The table below lists gap between filled and empty levels, change in volume per atom and distance to the site's neighbours for 7 point defects in crystals that contain oxygen, all calculated with r2SCAN in the unnamed plane-wave code.

```
crystal      crystal structure                      defect  gap between filled and empty levels (eV)  change in volume (%)  mean distance to neighbours (Å)
PbTiO3                    P4mm                     8.33% V                                       1.2                 0.177                            1.903
KNaLi6Pb2O8                 P1  Mg-doped, cell of 36 atoms                                       0.0                 2.335                            1.948
Mg5Zn2O7                  C2/m  Al-doped, cell of 42 atoms                                       0.0                 0.834                            1.971
Al3InO6                     R3  Ga-doped, cell of 40 atoms                                       4.3                 0.636                            1.993
BaSrZr2O6                I-42m  Hf-doped, cell of 40 atoms                                       4.1                -0.204                            2.089
Mg2ZnO3                  P-3m1  Cd-doped, cell of 36 atoms                                       2.5                 2.230                            2.216
Mg3Zn2O5                I4/mmm                      25% In                                       0.0                 9.841                            2.391
```

As a rule, crystals with a larger change in volume per atom here have a smaller gap between filled and empty levels, though not every pair follows it. The tendency does not hold for Ga-doped Al3InO6 and PbTiO3 with 8.33% V. The change in volume per atom is 0.636 % for Ga-doped Al3InO6 and 0.177 % for PbTiO3 with 8.33% V, while the gap between filled and empty levels is 4.3 eV and 1.2 eV respectively, so the gap between filled and empty levels of Ga-doped Al3InO6 is larger.